The following table gives calculated values of minimum direct gap and maximum atomic spin moment for 7 crystals that contain iron. The calculations were carried out in CP2K 2026.2 at the LDA level. Before these calculations, the crystal structures had been relaxed with PBE. The mean atomic mass is included for comparison. It follows from the formula and is not an outcome of the calculations.

| crystal | structure | mean atomic mass (u) | minimum direct gap (eV) | max. spin moment of an atom (μB) |
|---|---|---|---|---|
| AlFeO3 | R-3 | 26.2 | 1.059 | 4.06 |
| LaFe2BiO6 | R3 | 55.6 | 0.908 | 3.86 |
| Fe2PbO4 | Ama2 | 54.7 | 1.585 | 3.69 |
| BiFeO3 | R3c | 62.6 | 1.122 | 3.86 |
| FeHO2 | Pnma | 22.2 | 0.498 | 3.84 |
| AlFe2BiO6 | R3 | 44.4 | 0.739 | 3.88 |
| FeHO2 | C2/c | 22.2 | 0.586 | 3.87 |

The mean atomic mass and the minimum direct gap broadly rise together: crystals whose mean atomic mass is higher usually also have a larger minimum direct gap. An exception to the trend appears when LaFe2BiO6 is compared with AlFeO3. The mean atomic mass of LaFe2BiO6, 55.6 u, is higher than that of AlFeO3, 26.2 u, and still its minimum direct gap is smaller, 0.908 eV against 1.059 eV. Within the table, Fe2PbO4 has the largest minimum direct gap, at 1.585 eV, while FeHO2 (Pnma) has the smallest, at 0.498 eV. With mean atomic mass values of 55.6 u and 54.7 u, LaFe2BiO6 and Fe2PbO4 are nearly equal in this respect, while their minimum direct gap values, 0.908 eV and 1.585 eV, are clearly apart.